Computed degree of spin polarisation near the Fermi level and mean nearest-neighbour distance of some crystals that contain tantalum

Here we compare 9 crystals that contain tantalum by their degree of spin polarisation near the Fermi level and mean nearest-neighbour distance. The values are not measured but calculated, with PBE in VASP 6.6.1.

```
crystal    structure  degree of spin polarisation (%)  mean nearest-neighbour distance (Å)
TaCoMo          P3m1                             5.37                                2.673
Sr2TaVO6      P4/mmm                            81.38                                2.154
TaNiO4          Cmmm                            25.30                                1.965
TaFeSn2O6     P4/mmm                            47.62                                2.118
TiTaO4          R-3m                            95.61                                2.092
TiTaCo          P3m1                            20.76                                2.612
Ta2CrC3         Immm                             6.20                                2.173
TaCo       CsCl type                            15.04                                2.666
TiTaO4         I-4m2                            88.96                                2.007
```

- As a rule, though not always, the crystals whose degree of spin polarisation near the Fermi level is higher are those whose mean nearest-neighbour distance is smaller.
- An exception is Sr2TaVO6: its degree of spin polarisation near the Fermi level is higher than that of TaNiO4 (81.38 % against 25.30 %), yet its mean nearest-neighbour distance is larger (2.154 Å against 1.965 Å).
- Averaged over the 5 crystals that contain oxygen, the degree of spin polarisation near the Fermi level is 67.77 %. Over the remaining crystals it is 11.84 %.
- The highest degree of spin polarisation near the Fermi level in the table belongs to TiTaO4 (R-3m), at 95.61 %, and the lowest to TaCoMo, at 5.37 %.